The table below collects the minimum direct gap and formation energy for 13 crystals of space group P-3m1 that contain oxygen, computed with HSE06 in VASP. The mean atomic mass column isn't a calculated result, since it simply follows from the formula.

\begin{tabular}{lrrr}
\hline
crystal & minimum direct gap (eV) & formation energy (eV/atom) & mean atomic mass (u) \\
\hline
Ca2MgO3 & 5.93 & -2.886 & 25 \\
Mg4ZnCdO6 & 3.90 & -2.280 & 31 \\
Mg4ZnSnO6 & 1.46 & -2.170 & 31 \\
MgZn2O3 & 3.66 & -1.903 & 34 \\
Mg4ZnHgO6 & 2.60 & -2.104 & 38 \\
LaLuAl2O6 & 5.40 & -3.288 & 46 \\
Ba3ZrTi2O9 & 3.79 & -3.341 & 50 \\
Ba3Zr2TiO9 & 4.32 & -3.409 & 52 \\
Ba3HfTi2O9 & 3.83 & -3.366 & 55 \\
Ba2MgO3 & 3.71 & -2.376 & 58 \\
Ba3Zr2HfO9 & 5.10 & -3.504 & 61 \\
Ba3Zr2PbO9 & 4.84 & -2.903 & 63 \\
La2O3 & 5.43 & -3.590 & 65 \\
\hline
\end{tabular}

As a rough rule in this table, a higher formation energy goes along with a smaller minimum direct gap, with some exceptions. Take Ca2MgO3 and Ba3Zr2TiO9, though. The formation energy of Ca2MgO3 is higher, -2.886 eV/atom to -3.409 eV/atom, but its minimum direct gap, at 5.93 eV, is larger than the 4.32 eV of Ba3Zr2TiO9. If we look down the minimum direct gap column, Ca2MgO3 has the largest minimum direct gap, 5.93 eV, while Mg4ZnSnO6 has the smallest minimum direct gap, 1.46 eV. Whether all of these crystals can be made is not something these calculations show, and some are known only on paper.